### A table of lattice parameter c, elastic constant C33, elastic constant C13 and elastic constant C12 for crystals with the hcp structure

Here we summarize PET-MAD-S 1.6 calculations in UPET of the lattice parameter c, elastic constant C33, elastic constant C13 and elastic constant C12 for 8 crystals with the hcp structure.

| crystal | c (Å) | C33 (GPa) | C13 (GPa) | C12 (GPa) |
|---|---|---|---|---|
| Fe | 3.851 | 550 | 144 | 154.4 |
| Pd | 4.576 | 253 | 123 | 162.9 |
| Cu | 4.142 | 253 | 83 | 117.7 |
| Ag | 4.789 | 135 | 52 | 67.3 |
| Pb | 5.882 | 59 | 32 | 40.1 |
| Tl | 5.698 | 38 | 21 | 46.2 |
| Mg | 5.174 | 73 | 18 | 30.7 |
| Na | 6.161 | 14 | 3 | 10.1 |

The elastic constant C13 spans from 3 GPa for Na to 144 GPa for Fe. Crystals with a higher elastic constant C12 mostly have a higher elastic constant C13 as well, though the trend is not strict. Compare Pd and Fe. The elastic constant C12 is higher for Pd (162.9 GPa against 154.4 GPa), but the elastic constant C13 of Pd is lower (123 GPa against 144 GPa), contrary to the trend.